The following table gathers calculated values of the mean nearest-neighbour distance and minimum direct gap for 14 films with (100) faces. All of them come from PBE calculations carried out in SIESTA 5.4.2.

```
crystal          crystal structure                   film  mean nearest-neighbour distance (Å)  minimum direct gap (eV)
InTe(100)                   I4/mcm                 12.9 Å                                 3.04                      0.5
In3Sb2As(100)                I-4m2                  9.2 Å                                 2.79                      0.6
Pb2SeS(100)                   Pmmn                  8.6 Å                                 2.82                      1.4
Al2GaAs3(100)                I-4m2                  8.0 Å                                 2.48                      1.6
Cd4HgS5(100)                 I-4m2                  6.3 Å                                 2.53                      1.7
Zn4CdTe5(100)                I-4m2                  6.6 Å                                 2.68                      1.8
MgZn2O3(100)                    C2                  9.7 Å                                 1.96                      1.8
ScInO3(100)                   C2/m                 11.5 Å                                 2.08                      1.9
La2Si3N4O3(100)            P-42_1m                 11.7 Å                                 1.79                      2.1
GeO2(100)                 P4_12_12                  7.5 Å                                 1.78                      2.1
HfO2(100)                 P4_2/nmc                  5.3 Å                                 2.07                      2.7
BaTa2O6(100)                  Pbam                 12.2 Å                                 2.01                      3.3
HfTiO4(100)                      –  8 Å, O at the surface                                 1.91                      3.3
ZrO2(100)                 P4_2/nmc                 16.3 Å                                 2.07                      3.4
```

In this set, no crystal exceeds ZrO2(100) in minimum direct gap (3.4 eV), and none falls below InTe(100) (0.5 eV). As a rule, crystals with a larger mean nearest-neighbour distance tend to have a smaller minimum direct gap, though the tendency is not strict. A counterexample is provided by ZrO2(100) and La2Si3N4O3(100). With a mean nearest-neighbour distance of 2.07 Å, ZrO2(100) lies above La2Si3N4O3(100) at 1.79 Å, but its minimum direct gap, at 3.4 eV, is larger than the 2.1 eV found for La2Si3N4O3(100).